Listed below are 13 point defects in crystals that contain tellurium with their change in volume per atom and distance to the site's neighbours. All values were calculated with r2SCAN, using VASP 6.6.1.

\begin{tabular}{lrrrr}
\hline
crystal & crystal structure & defect & change in volume (\%) & mean distance to neighbours (Å) \\
\hline
BaTe2 & I4/mcm & 25\% Cs & 4.2 & 3.82 \\
Mg3Cd3Te5Se & P3m1 & Sb-doped, cell of 36 atoms & 1.8 & 3.06 \\
AlAgTe2 & I-42d & 12.5\% Hg & 1.7 & 2.96 \\
Li3TlTe3 & Pm-3m & Sn-doped, cell of 28 atoms & -0.6 & 2.91 \\
Zn3Hg3TeSe5 & P3m1 & 20\% Bi & 3.1 & 2.88 \\
GeTe & R3m & As-doped, cell of 32 atoms & -1.6 & 2.88 \\
TaTe4 & P4/mcc & W-doped, cell of 40 atoms & -0.2 & 2.85 \\
AgAuTe4 & P2/c & 12.5\% Se & -2.4 & 2.85 \\
CdHg3Te4 & Pmm2 & 8.33\% Ga & -0.1 & 2.69 \\
Hg3Te2Se & I-4m2 & As-doped, cell of 30 atoms & -0.6 & 2.59 \\
NiTe2 & Pa-3 & Co-doped, cell of 24 atoms & -0.5 & 2.58 \\
Cd2HgTe2S & P3m1 & As-doped, cell of 24 atoms & -2.4 & 2.57 \\
Te & P3\_121 & 11.1\% Be & -6.8 & 2.41 \\
\hline
\end{tabular}

On the whole, the distance to the site's neighbours is larger where the change in volume per atom is larger. One exception: CdHg3Te4 with 8.33% Ga has a larger change in volume per atom than Sn-doped Li3TlTe3, -0.1 % against -0.6 %, but a smaller distance to the site's neighbours, 2.69 Å against 2.91 Å.

A further exception is Co-doped NiTe2 against AgAuTe4 with 12.5% Se. Its change in volume per atom is larger, -0.5 % to -2.4 %, but its distance to the site's neighbours, 2.58 Å, is smaller than the 2.85 Å of AgAuTe4 with 12.5% Se. The smallest distance to the site's neighbours is that of Te with 11.1% Be, 2.41 Å. The largest is that of BaTe2 with 25% Cs, 3.82 Å.